On the band gap, shear modulus and mean nearest-neighbour distance of crystals that contain potassium

Calculations with r2SCAN in VASP gave the band gap, shear modulus and mean nearest-neighbour distance of 10 crystals that contain potassium, which are collected in the table below.

| crystal | structure | band gap (eV) | shear modulus (GPa) | mean nearest-neighbour distance (Å) |
|---|---|---|---|---|
| KHf2BiO6 | P4/mmm | 2.67 | 94 | 2.200 |
| KCaF3 | cubic perovskite | 7.10 | 28 | 2.393 |
| K2PtC2 | P-3m1 | 1.04 | 19 | 2.105 |
| K3SF | Pm-3m | 3.10 | 16 | 2.717 |
| K5Ca2P3 | I4/mmm | 0.95 | 16 | 3.215 |
| KSn2AsBr2 | P-6m2 | 0.00 | 12 | 3.096 |
| KH | rock salt | 3.89 | 11 | 2.830 |
| K8SeS3 | Pm-3m | 2.69 | 10 | 3.228 |
| K8Se3S | Pm-3m | 2.58 | 9 | 3.266 |
| K2ReBr6 | Fm-3m | 1.60 | 8 | 2.781 |

A smaller mean nearest-neighbour distance was usually found in the crystals whose shear modulus was higher. This tendency did not hold for K5Ca2P3 and K2ReBr6. Although K5Ca2P3 had the higher shear modulus (16 GPa against 8 GPa), its mean nearest-neighbour distance of 3.215 Å was larger than the 2.781 Å of K2ReBr6. The highest shear modulus in the table was that of KHf2BiO6 (94 GPa), and the lowest was that of K2ReBr6 (8 GPa).